Table of lattice parameter a and density of states near the Fermi level for crystals of space group Imm2 that contain nitrogen

Below are the lattice parameter a and density of states near the Fermi level of 10 crystals of space group Imm2 that contain nitrogen. They were calculated with PBE. The program was the unnamed code.

```
crystal      a (Å)  DOS within 0.2 eV of the Fermi level (states/eV per atom)
TiTaN2      2.9284                                                      0.651
ZrNb2V2N5   3.0624                                                      0.565
Nb2CN       3.0079                                                      0.519
ZrTi2Nb2N5  3.0915                                                      0.455
Ti3WCN      4.1442                                                      0.427
Hf2TiCN2    3.1779                                                      0.325
ZrHf3N4     3.1673                                                      0.254
Al3AsN2     3.2992                                                      0.152
GaIn2As2N   3.9152                                                      0.108
In5AsN4     3.6607                                                      0.098
```

Crystals with a higher density of states near the Fermi level mostly have a smaller lattice parameter a. Ti3WCN and Al3AsN2 go against this tendency. The density of states near the Fermi level of Ti3WCN is higher, at 0.427 states/eV per atom against 0.152 states/eV per atom. Yet its lattice parameter a is larger, at 4.1442 Å against 3.2992 Å.